**Results for point defects in crystals that contain sulfur: distance to the site's neighbours and change in volume per atom**

This table lists the distance to the site's neighbours and change in volume per atom of 11 point defects in crystals that contain sulfur, calculated with PBEsol in Quantum ESPRESSO 7.5.

| crystal | crystal structure | defect | mean distance to neighbours (Å) | change in volume (%) |
|---|---|---|---|---|
| Cs2CrS2 | Ibam | 25% Br | 3.1311 | 8.321 |
| Zr2SN2 | P6_3/mmc | Cl-doped, cell of 30 atoms | 2.9891 | 0.967 |
| HfSiS | P4/nmm | Ti-doped, −1% biaxial strain in the (001) plane, cell of 24 atoms | 2.6543 | -0.652 |
| Y4As2S3 | P-6m2 | Zr-doped, cell of 27 atoms | 2.5453 | -2.120 |
| In2S3 | R-3c | Ge-doped, cell of 30 atoms | 2.5447 | -0.635 |
| Zr2CS | P6_3/mmc | N-doped, cell of 32 atoms | 2.5019 | -2.029 |
| Co2NiS4 | spinel | Sb-doped, cell of 28 atoms | 2.4645 | 5.819 |
| ScNbCS | R3m | 14.3% B | 2.2851 | 0.690 |
| BeCd3SeS3 | R3m | Cl-doped, cell of 32 atoms | 2.2027 | 0.852 |
| RbSO2F | P2_1/m | 25% H | 1.3900 | -4.542 |
| NaH3SO5 | Cc | 10% N | 1.0456 | 1.089 |

Sorting by distance to the site's neighbours doesn't bring the change in volume per atom into any clear order here. The distance to the site's neighbours hardly tells N-doped Zr2CS and Sb-doped Co2NiS4 apart (2.5019 Å against 2.4645 Å). The change in volume per atom does, with -2.029 % against 5.819 %.